The table lists the maximum shift of a host atom and outward shift of the neighbours of 13 point defects in crystals that contain oxygen, calculated with PBEsol in VASP.

```
crystal    crystal structure                                                              defect  max. shift of a host atom (Å)  mean outward shift of neighbours (Å)
BaMoO3      cubic perovskite                                        Mo vacancy, cell of 39 atoms                          0.141                                  0.14
Al2CuO4                 Imma                                        Cu vacancy, cell of 27 atoms                          0.162                                  0.09
SrLaCuO4                I4mm                                        La vacancy, cell of 34 atoms                          0.297                                  0.21
Zn2CdO3                 P3m1                   Cd-on-Zn antisite (site 1 of 4), cell of 36 atoms                          0.196                                  0.19
ZnFe5O8                F-43m                   Zn-on-Fe antisite (4-fold site), cell of 28 atoms                          0.102                                  0.10
Zr3HfO8                P-4m2                          Zr vacancy (site 1 of 2), cell of 47 atoms                          0.182                                  0.08
MgZn4O5                  I-4                                        Zn vacancy, cell of 29 atoms                          0.221                                  0.21
MgZnO2                  P3m1                          Zn vacancy (site 1 of 2), cell of 31 atoms                          0.375                                  0.20
WO3                   P4/mmm  W vacancy, +2% biaxial strain in the (001) plane, cell of 31 atoms                          0.145                                  0.06
Hf2TiSiO8               Cmm2                           O vacancy (site 2 of 4), cell of 23 atoms                          0.321                                  0.06
ZrHfTi2O8                 Pm                   Hf-on-Ti antisite (site 2 of 2), cell of 24 atoms                          0.106                                  0.05
ZnCdO2                  P3m1                          Cd vacancy (site 2 of 3), cell of 35 atoms                          0.180                                  0.11
Sr2MnO4               I4/mmm                                 Mn-on-Sr antisite, cell of 28 atoms                          0.582                                 -0.06
```

Of all entries, the Mn-on-Sr antisite in Sr2MnO4 has the largest maximum shift of a host atom (0.582 Å) and the Zn-on-Fe antisite in ZnFe5O8 the smallest (0.102 Å). Here the maximum shift of a host atom says little about the outward shift of the neighbours.